## Crystals of two elements: band gaps

The table lists band gaps for 11 crystals of two elements, calculated with HSE03 in the unnamed plane-wave code. These calculations start from structures relaxed with PBEsol. Mean atomic mass is not a calculated result. It follows from the formula.

| crystal | mean atomic mass (u) | band gap (eV) |
|---|---|---|
| TiO2 (I4/m) | 27 | 2.786 |
| MnSe2 (Pa-3) | 71 | 0.000 |
| Ge3P4 (P31c) | 49 | 0.482 |
| TiO2 (P6_222) | 27 | 4.807 |
| PdSe2 (Pa-3) | 88 | 0.000 |
| FeS2 (Pnnm) | 40 | 1.812 |
| ZrO2 (Pca2_1) | 41 | 5.279 |
| ZrO2 (P4_2/nmc) | 41 | 5.452 |
| ZrO2 (I4_1/amd) | 41 | 5.324 |
| PrO2 (fluorite) | 58 | 0.000 |
| GaP (WC type) | 50 | 0.000 |

The 3 crystals that contain zirconium have a mean band gap of 5.352 eV. The others average 1.236 eV. Band gap and mean atomic mass tend to move in opposite directions: where band gap is larger, mean atomic mass is usually lower. The tendency does not hold for ZrO2 (P4_2/nmc) and TiO2 (I4/m). Despite a larger band gap (5.452 eV against 2.786 eV), ZrO2 (P4_2/nmc) has a higher mean atomic mass, 41 u against 27 u. Comparing ZrO2 (Pca2_1) with FeS2 gives a further exception. With 5.279 eV, the band gap of ZrO2 (Pca2_1) is larger than the 1.812 eV of FeS2, but the mean atomic mass of ZrO2 (Pca2_1) is higher: 41 u versus 40 u.